### How crystals that contain gallium compare in effective electron mass, effective hole mass and band gap

For 7 crystals that contain gallium, we calculated the effective electron mass, effective hole mass and band gap. The calculations used LDA and were carried out in VASP. A separate method, HSE06, was used to relax the structures first. The mean atomic mass needs no simulation. Each formula determines it.

```
crystal	structure	electron mass (mₑ)	mean atomic mass (u)	hole mass (mₑ)	band gap (eV)
LuGaO3	R-3c	0.380	59	1.41	3.84
LaLuGa2O6	R32	0.432	55	1.70	3.72
LaGaO3	R-3c	0.495	51	1.29	3.64
GaBiTeO6	P312	0.477	56	0.60	2.36
SrAlGaSe4	P4/nbm	0.324	71	0.70	1.67
Zn2GaNO2	Cmc2_1	0.153	41	0.47	1.12
Al2GaCd3Sb3Te3	Cm	0.038	101	0.09	0.43
```

The band gap and the effective electron mass mostly move together. A larger band gap usually comes with a larger effective electron mass. LuGaO3 and LaGaO3 go against this tendency. LuGaO3 has the larger band gap, 3.84 eV against 3.64 eV. Yet its effective electron mass is smaller, 0.380 mₑ against 0.495 mₑ.

With LDA, calculated band gaps are usually smaller than those found in measurements.